### Calculated Fermi velocity and density of states near the Fermi level for crystals of space group Pmma

For 12 crystals of space group Pmma, the Fermi velocity and density of states near the Fermi level were calculated with PBE, using FLEUR. The results are collected in the table that follows. The atomic positions and cell shapes come from a prior relaxation at the PBEsol level. No calculation was needed for the mean atomic mass, which is fixed by the composition of each crystal.

| crystal | mean Fermi velocity (×10⁵ m/s) | mean atomic mass (u) | DOS within 0.2 eV of the Fermi level (states/eV per atom) |
|---|---|---|---|
| TiCu | 2.65 | 55.7 | 1.162 |
| CoPt | 3.21 | 127.0 | 1.022 |
| TiPt | 3.44 | 121.5 | 0.976 |
| TiAu | 3.21 | 122.4 | 0.929 |
| AgMo | 3.87 | 101.9 | 0.820 |
| PtMo | 3.81 | 145.5 | 0.712 |
| IrMo | 5.75 | 144.1 | 0.673 |
| IrW | 5.89 | 188.0 | 0.606 |
| CuW | 4.60 | 123.7 | 0.604 |
| Se | 11.24 | 79.0 | 0.496 |
| CdAu | 11.57 | 154.7 | 0.302 |
| ZnCu | 11.56 | 64.5 | 0.254 |

The Fermi velocity ranges from 2.65 ×10⁵ m/s for TiCu to 11.57 ×10⁵ m/s for CdAu. Where the Fermi velocity is higher, the density of states near the Fermi level is generally lower. One departure from the rule concerns TiPt and TiAu. Although TiPt has the higher Fermi velocity (3.44 ×10⁵ m/s, compared with 3.21 ×10⁵ m/s), its density of states near the Fermi level of 0.976 states/eV per atom is higher than the 0.929 states/eV per atom of TiAu. Separating out the 3 crystals that contain titanium gives an average Fermi velocity of 3.10 ×10⁵ m/s for this group and 6.83 ×10⁵ m/s for all others.